# Crystals with the cubic Laves structure that contain nickel and their longitudinal speed of sound, density, elastic constant C12 and lattice parameter a

Table entries give the longitudinal speed of sound, density, elastic constant C12 and lattice parameter a for 8 crystals with the cubic Laves structure that contain nickel. These values come from PBEsol calculations carried out in VASP.

```
crystal  longitudinal speed of sound (km/s)  density (g/cm³)  C12 (GPa)  a (Å)
CaNi2                                   5.3             5.92       78.3   7.07
LaNi2                                   4.2             8.99       97.8   7.23
YNi2                                    5.1             7.76      105.9   7.07
LuNi2                                   4.4            11.46      115.5   6.97
ThNi2                                   4.1            12.34      121.4   7.22
ScNi2                                   6.1             6.82      124.6   6.81
HfNi2                                   5.1            12.37      143.1   6.82
TiNi2                                   6.6             7.58      149.9   6.62
```

In general, the density falls as the longitudinal speed of sound rises, though not in every case. The tendency does not hold for HfNi2 and LaNi2: HfNi2 has the higher longitudinal speed of sound, 5.1 km/s against 4.2 km/s, but a higher density, 12.37 g/cm³ against 8.99 g/cm³. In the sequence ScNi2 6.82 g/cm³, YNi2 7.76 g/cm³, LaNi2 8.99 g/cm³, each replacement down the group raises the density. The density ranges from 5.92 g/cm³ for CaNi2 to 12.37 g/cm³ for HfNi2.